## Young's modulus and elastic constant C33 of crystals of space group R3m

MACE 0.3.16 was used with MACE-MPA-0 for all entries. The table holds Young's modulus and elastic constant C33. It covers 10 crystals of space group R3m.

| crystal | Young's modulus (GPa) | C33 (GPa) |
|---|---|---|
| HfNbAl4C5 | 278.80 | 316.78 |
| Al2PN | 137.82 | 262.09 |
| TaNbSiC | 143.30 | 217.35 |
| In2Cd3O6 | 70.52 | 172.35 |
| YSc2Al2P5 | 126.16 | 167.94 |
| CuSiAsS | 77.90 | 132.46 |
| Al2In3As3P2 | 70.51 | 119.33 |
| In5B2Sb7 | 44.73 | 95.74 |
| LiAu2Sn2Pb | 36.30 | 61.10 |
| Ge2Sn5Pb3 | 24.78 | 54.73 |

HfNbAl4C5 has the highest Young's modulus in the table, at 278.80 GPa. Ge2Sn5Pb3 has the lowest, at 24.78 GPa. Compare the elastic constant C33 with the Young's modulus. Crystals with a higher elastic constant C33 mostly have a higher Young's modulus too. This is a tendency, not a rule. Not every pair fits. Al2PN has the higher elastic constant C33, 262.09 GPa compared with 217.35 GPa for TaNbSiC. Its Young's modulus, 137.82 GPa, is lower than the 143.30 GPa of TaNbSiC. 4 of the crystals contain aluminium. Their mean Young's modulus is 153.32 GPa. For the others it is 66.25 GPa.